## Crystals of three elements: computed formation energy and density

The table lists the formation energy and density of 11 crystals of three elements, which we calculate with MACE-MPA-0 in MACE 0.3.16.

```
crystal            formation energy (eV/atom)  density (g/cm³)
Ba3SrSb2 (Immm)                       −0.8577             4.87
BaSr2O3 (P-3m1)                       −2.7512             5.28
Ni3Ag3Sn2 (Pmm2)                       0.0533             9.49
BiSI (Pnma)                           −0.5016             6.06
GaInN2 (I-42d)                        −0.2218             6.43
CdPbH4 (P4/mmm)                        0.4225             7.00
TiNiGe (Pnma)                         −0.6801             7.02
TiBeCo2 (Heusler)                     −0.4048             6.64
Ti2SnO6 (C222)                        −2.6021             2.67
Nb3InN4 (Pm-3m)                       −0.4608             8.08
Zr3SiO8 (R-3m)                        −3.0347             5.62
```

Among the crystals, Ni3Ag3Sn2 reaches the highest density with 9.49 g/cm³, while Ti2SnO6 shows the lowest density with 2.67 g/cm³. Crystals with a higher formation energy mostly have a higher density as well.

GaInN2 departs from this tendency. Its formation energy is higher than that of TiNiGe (−0.2218 eV/atom against −0.6801 eV/atom), but its density is lower (6.43 g/cm³ against 7.02 g/cm³). Ba3SrSb2 and Zr3SiO8 contradict the tendency too. The formation energy is −0.8577 eV/atom for Ba3SrSb2 and −3.0347 eV/atom for Zr3SiO8, so Ba3SrSb2 has the higher formation energy, yet the density of Ba3SrSb2, at 4.87 g/cm³, is lower than the value of 5.62 g/cm³ for Zr3SiO8.